### Results for crystals of space group R32 that contain nitrogen: formation energy, density and lattice parameter a

Values of formation energy, density and lattice parameter a for 6 crystals of space group R32 that contain nitrogen are given below. They were calculated with VASP at the LDA level. Mean atomic masses are given from the formula and are not calculation results.

```
crystal  formation energy (eV/atom)  density (g/cm³)  mean atomic mass (u)  a (Å)
Ta2VN3                      -1.5563           12.824                  75.8   4.95
W2MoN3                      -0.6071           14.125                  84.3   4.91
Nb3CN2                      -1.1594            8.264                  53.1   5.11
Ta2WN3                      -1.2314           15.778                  98.0   5.01
V3CN2                       -1.1380            6.363                  32.1   4.72
Ta2NbN3                     -1.5753           13.092                  82.8   5.05
```

The density ranges from 6.363 g/cm³ for V3CN2 to 15.778 g/cm³ for Ta2WN3. Sorted by density, the crystals fall in exactly the same order as sorted by mean atomic mass. The mean density is 13.898 g/cm³ for crystals that contain tantalum, of which there are 3. For the rest it is 9.584 g/cm³.